Point defects in crystals that contain nitrogen compared by density of states near the Fermi level and outward shift of the neighbours

For 8 point defects in crystals that contain nitrogen the table gives density of states near the Fermi level and outward shift of the neighbours, each value calculated at the PBE level with VASP.

```
crystal	crystal structure	defect	DOS within 0.4 eV of the Fermi level (states/eV per atom)	mean outward shift of neighbours (Å)
ZrTiN2	R-3m	N vacancy, cell of 27 atoms	0.41	0.1
Ti4CN3	Cmmm	N vacancy (site 1 of 2), cell of 31 atoms	0.37	0.1
ZrNbN2	P-3m1	N vacancy (next to 6 Zr), cell of 31 atoms	0.35	0.0
Zr2Hf3N5	R-3m	N vacancy (next to 6 Hf), cell of 29 atoms	0.32	0.0
ScN	rock salt	Sc vacancy, cell of 31 atoms	0.26	0.1
TaWN2	Imm2	W vacancy, cell of 31 atoms	0.23	0.1
AlGaAsN	P3m1	N vacancy (next to 1 Al), cell of 35 atoms	0.18	-0.7
Al5GaAs2N4	P3m1	Al vacancy (site 4 of 5), cell of 35 atoms	0.16	0.4
```

If you try to line up the densities of states near the Fermi level against the outward shifts of the neighbours, no clear pattern comes out for these crystals. The 3 crystals that contain zirconium have a mean density of states near the Fermi level of 0.36 states/eV per atom, while the others average 0.24 states/eV per atom. Of all the crystals here, the density of states near the Fermi level is highest for the N vacancy in ZrTiN2 (0.41 states/eV per atom) and lowest for the Al vacancy in Al5GaAs2N4 (0.16 states/eV per atom).